This data set lists the work function and surface energy of 10 films that contain nitrogen, all calculated with LDA in GPAW.

```
crystal        crystal structure    film  work function (eV)  surface energy (J/m²)
WN(10-10)               wurtzite   5.0 Å                 5.2                  1.569
WMoN2(11-20)            P6_3/mmc   7.0 Å                 4.7                  2.844
TiWCN(11-20)                P3m1   7.2 Å                 4.5                  3.530
NbAlN2(11-20)               R-3m   4.3 Å                 4.1                  3.170
YSc2N3(10-10)              P-3m1   5.6 Å                 4.0                  3.340
Nb2N(11-20)                P-31m   7.8 Å                 3.8                  3.417
Hf2CN(10-10)               P-3m1   8.2 Å                 3.6                  2.965
ZrN(110)               rock salt   8.0 Å                 3.2                  3.151
TiN(001)               rock salt  10.4 Å                 3.2                  1.690
ZrTiN2(11-20)               R-3m   9.3 Å                 3.1                  3.018
```

There is no clear connection between the surface energy and the work function among these crystals. For the 3 crystals in the table that contain tungsten, the work function averages 4.8 eV, while the remaining crystals average 3.6 eV.